The table lists mean nearest-neighbour distance, Drude plasma energy and product of resistivity and mean free path for 9 crystals of two elements. All values were calculated at the PBE level with VASP 6.6.1.

\begin{tabular}{lrrr}
\hline
crystal & mean nearest-neighbour distance (Å) & Drude plasma energy (eV) & resistivity × mean free path (×10⁻¹⁶ Ω m²) \\
\hline
RuB2 (Pmmn) & 1.94 & 3.549 & 19.2 \\
Ni3S2 (R32) & 2.26 & 3.005 & 19.3 \\
Cr3Mo (Fm-3m) & 2.54 & 5.491 & 7.6 \\
Al2Ni (Immm) & 2.55 & 5.902 & 12.6 \\
PtRu2 (Immm) & 2.66 & 6.816 & 6.3 \\
PtRh (P4/nmm) & 2.71 & 7.276 & 4.5 \\
Al3Cu (Cmmm) & 2.75 & 9.674 & 6.8 \\
PtIr (P4/mmm) & 2.77 & 8.326 & 4.0 \\
SnPb (P4/nmm) & 3.43 & 8.984 & 8.1 \\
\hline
\end{tabular}

- In most cases, the larger the mean nearest-neighbour distance, the higher the Drude plasma energy.
- Ni3S2 departs from the tendency relative to RuB2: mean nearest-neighbour distance 2.26 Å against 1.94 Å, Drude plasma energy 3.005 eV against 3.549 eV. Its Drude plasma energy is thus lower although its mean nearest-neighbour distance is larger.
- The largest value of mean nearest-neighbour distance belongs to SnPb (3.43 Å), the smallest to RuB2 (1.94 Å).